This table covers 12 crystals that contain germanium. Listed are formation energy, mean nearest-neighbour distance and minimum direct gap, calculated at the PBE level with VASP.

```
crystal      structure  formation energy (eV/atom)  mean nearest-neighbour distance (Å)  minimum direct gap (eV)
Zr2SiGeO8         Cmmm                       −2.64                                1.892                    1.247
TiGe3O8           Pmmm                       −1.97                                1.914                    1.160
HfTiGe2O8         C222                       −2.41                                1.937                    2.909
ZrTiGe2O8         Immm                       −2.38                                1.951                    1.343
Zr2HfGeO8        I-42m                       −3.03                                1.960                    4.303
Na2GeO3         Cmc2_1                       −1.80                                1.963                    3.111
ZnGeO2            P3m1                       −1.04                                1.998                    0.542
Zr3GeO8           Cmmm                       −2.91                                2.010                    2.257
Ge2Sb2Te3S2         Cm                       −0.08                                2.638                    0.363
Ge3PbSe3S          R3m                       −0.28                                2.740                    0.455
Tl2CdGeTe4       I-42m                       −0.27                                2.912                    0.476
CsGeIBr2        P4/mmm                       −1.11                                3.085                    0.611
```

Minimum direct gap generally runs against formation energy: crystals whose formation energy is higher mostly have a smaller minimum direct gap. The tendency does not hold for Na2GeO3 and Zr2SiGeO8. With formation energy values of −1.80 eV/atom and −2.64 eV/atom, the minimum direct gap of Na2GeO3 is larger: 3.111 eV against 1.247 eV. At the top of the minimum direct gap range is Zr2HfGeO8 with 4.303 eV. At the bottom is Ge2Sb2Te3S2 with 0.363 eV. Of the crystals, 8 contain oxygen. Their minimum direct gap averages 2.109 eV, against 0.476 eV for the remainder.